Below are the volume per atom and maximum atomic spin moment for 11 crystals of four elements. I computed every value with PBE+U in VASP.

| crystal | volume per atom (Å³) | max. spin moment of an atom (μB) |
|---|---|---|
| Na2MgCoF7 (Imma) | 12.7 | 3.28 |
| Na2MnC2O6 (P2_1/c) | 13.0 | 4.63 |
| Na3Mn2Ag2O6 (P-31m) | 13.2 | 3.79 |
| MgFeAgF6 (P321) | 13.3 | 4.43 |
| Li2VAg2O4 (Amm2) | 14.7 | 0.00 |
| K3CdFe2F9 (P4/mmm) | 15.8 | 3.79 |
| KNa7Ni2O6 (C2/m) | 15.9 | 1.63 |
| MnAg2SnO4 (Pc) | 16.2 | 4.55 |
| Eu2Cu3As2P2 (Ibam) | 19.5 | 6.71 |
| Rb5Fe2NiO6 (I-42d) | 20.4 | 3.58 |
| Rb2K4Mn2O5 (P4_2/mnm) | 22.6 | 4.40 |

There is no clear trend linking the volume per atom to the maximum atomic spin moment across these rows. I get the smallest maximum atomic spin moment for Li2VAg2O4 (0.00 μB) and the largest maximum atomic spin moment for Eu2Cu3As2P2 (6.71 μB).